Listed below are the mean nearest-neighbour distance, electron affinity and band gap of 8 films that contain indium, as calculated with PBEsol in VASP 6.6.1.

<table>
<tr><th>crystal</th><th>crystal structure</th><th>film</th><th>mean nearest-neighbour distance (Å)</th><th>electron affinity (eV)</th><th>band gap (eV)</th></tr>
<tr><td>Al2GaInS6(010)</td><td>Cm</td><td>7.4 Å</td><td>2.253</td><td>4.696</td><td>0.719</td></tr>
<tr><td>NaInSe2(11-20)</td><td>R-3m</td><td>7.9 Å</td><td>2.687</td><td>3.647</td><td>1.815</td></tr>
<tr><td>InCu3O2(0001)</td><td>R-3m</td><td>6.5 Å</td><td>1.915</td><td>3.903</td><td>0.893</td></tr>
<tr><td>InAlN2(010)</td><td>Pna2_1</td><td>6.6 Å</td><td>1.898</td><td>4.301</td><td>1.290</td></tr>
<tr><td>AlGaInP3(010)</td><td>Cm</td><td>5.9 Å</td><td>2.370</td><td>4.955</td><td>0.499</td></tr>
<tr><td>GaIn2As2P(010)</td><td>Cm</td><td>6.2 Å</td><td>2.455</td><td>4.674</td><td>0.382</td></tr>
<tr><td>InAgS2(110)</td><td>I-42d</td><td>4.1 Å</td><td>2.409</td><td>4.053</td><td>2.025</td></tr>
<tr><td>InSb(11-20)</td><td>wurtzite</td><td>4.6 Å</td><td>2.776</td><td>3.696</td><td>1.316</td></tr>
</table>

Across the table, a smaller electron affinity is mostly found in crystals whose band gap is larger. Against this tendency, InAgS2(110) has a larger band gap than InSb(11-20) (2.025 eV against 1.316 eV) but a larger electron affinity (4.053 eV against 3.696 eV). The 3 crystals that contain gallium have a mean electron affinity of 4.775 eV. For the others, the mean is 3.920 eV. The largest electron affinity in the table belongs to AlGaInP3(010), at 4.955 eV, and the smallest to NaInSe2(11-20), at 3.647 eV.